Using Quantum ESPRESSO 7.5 and PBEsol, the density and minimum optical phonon frequency were calculated for 8 crystals that contain scandium. The results are tabulated below.

| crystal | density (g/cm³) | min. optical phonon at Γ (cm⁻¹) |
|---|---|---|
| YSc2In3N6 (C2/m) | 6.77 | 118.91 |
| Sc3In2N5 (I4/mmm) | 6.15 | 105.45 |
| ScAuS2 (R-3m) | 5.77 | 72.30 |
| ScGa2InO6 (P3m1) | 5.70 | 78.03 |
| Sc2AlInN4 (R3m) | 5.54 | 112.00 |
| ScSbO4 (I4_1/amd) | 4.94 | 45.19 |
| YSc2AlN4 (Cm) | 4.77 | 178.59 |
| YSc2Al2N5 (R-3m) | 4.73 | 96.35 |

The minimum optical phonon frequencies and densities listed here do not follow each other in any evident way. Splitting the table by whether the crystals contain indium gives mean densities of 6.04 g/cm³ for those 4 and 5.05 g/cm³ for the rest. Whether all of these crystals can actually be made is not shown by such calculations, and some are known only on paper.